### Crystals of space group Cmc2_1: density, volume per atom and band gap

Calculations with PBE, performed in VASP 6.6.1, yield the density, volume per atom and band gap of the 11 crystals of space group Cmc2_1 listed below. The mean atomic mass given in the table is not a result of the calculations but follows directly from the chemical formula.

| crystal | density (g/cm³) | mean atomic mass (u) | volume per atom (Å³) | band gap (eV) |
|---|---|---|---|---|
| Be3Te2S | 4.420 | 52 | 19.7 | 2.55 |
| ScGa2As3 | 4.439 | 68 | 25.5 | 1.30 |
| Ge2Sb2Te | 5.428 | 103 | 31.6 | 0.00 |
| In2Te2O | 4.948 | 100 | 33.6 | 1.19 |
| Ga2InAs3 | 5.177 | 80 | 25.6 | 0.00 |
| Zr3S2 | 5.486 | 68 | 20.4 | 0.00 |
| Be2CdTe3 | 5.362 | 86 | 26.5 | 1.94 |
| AlN | 3.198 | 20 | 10.6 | 4.07 |
| ScAl3N4 | 3.281 | 23 | 11.5 | 3.68 |
| Zn3Se2S | 4.767 | 64 | 22.4 | 1.47 |
| Mg2GeN3 | 3.620 | 27 | 12.5 | 0.00 |

The density and the band gap tend to move in opposite directions across the table. Of Be2CdTe3 and Mg2GeN3, it is Be2CdTe3 that has the higher density (5.362 g/cm³, against 3.620 g/cm³ for Mg2GeN3). Its band gap, however, is larger: 1.94 eV against 0.00 eV.

Although the density of Ge2Sb2Te (5.428 g/cm³) is close to that of Be2CdTe3 (5.362 g/cm³), their band gap differs markedly: 0.00 eV against 1.94 eV. Averaged over the 3 crystals that contain nitrogen, the band gap is 2.58 eV, compared with 1.06 eV for the others.